# Calculated formation energy, band gap, bulk modulus and Young's modulus: crystals that contain gallium

Here 16 crystals that contain gallium are listed with formation energy, band gap, bulk modulus and Young's modulus. These values were calculated in the unnamed plane-wave code with PBE+D3(BJ).

| crystal | formation energy (eV/atom) | band gap (eV) | bulk modulus (GPa) | Young's modulus (GPa) |
|---|---|---|---|---|
| GaS (NiAs type) | -0.491 | 0.000 | 71.17 | 110.6 |
| Ga3InTe4 (P3m1) | -0.286 | 0.221 | 26.05 | 41.6 |
| Ga4Te3Se (P-3m1) | -0.351 | 0.242 | 27.20 | 42.3 |
| Ga4Te2SeS (P3m1) | -0.428 | 0.250 | 29.80 | 43.8 |
| GaIn3Se4 (Cm) | -0.485 | 0.324 | 27.74 | 39.1 |
| Ga2In2TeSe3 (Cm) | -0.440 | 0.334 | 28.07 | 40.5 |
| GaIn3Se3S (P3m1) | -0.513 | 0.401 | 28.27 | 40.1 |
| GaIn2Se3 (P1) | -0.500 | 0.430 | 28.02 | 40.5 |
| AlGa3Te2Se2 (P3m1) | -0.431 | 0.563 | 28.89 | 44.1 |
| AlGaTeSe (P3m1) | -0.432 | 0.693 | 28.80 | 43.7 |
| Al3GaTe2Se2 (P3m1) | -0.448 | 0.803 | 28.53 | 43.3 |
| GaSe (P-6m2) | -0.561 | 0.804 | 30.93 | 48.2 |
| Al3Ga5Se8 (P3m1) | -0.602 | 1.017 | 30.99 | 47.2 |
| Al2GaIn3Se6 (Cm) | -0.515 | 1.027 | 28.65 | 42.1 |
| Al3GaTeSe3 (Cm) | -0.547 | 1.036 | 28.91 | 43.5 |
| Li3AlGa2S6 (C2) | -1.019 | 1.662 | 28.45 | 49.9 |

Where the band gap is larger, the formation energy is usually lower. The tendency fails for AlGa3Te2Se2 and GaS. The band gap is 0.563 eV for AlGa3Te2Se2 and 0.000 eV for GaS. The formation energy is -0.431 eV/atom for AlGa3Te2Se2 and -0.491 eV/atom for GaS, so that of AlGa3Te2Se2 is higher. Averaged over the 7 crystals that contain aluminium, the band gap is 0.972 eV. Averaged over the others, it is 0.334 eV.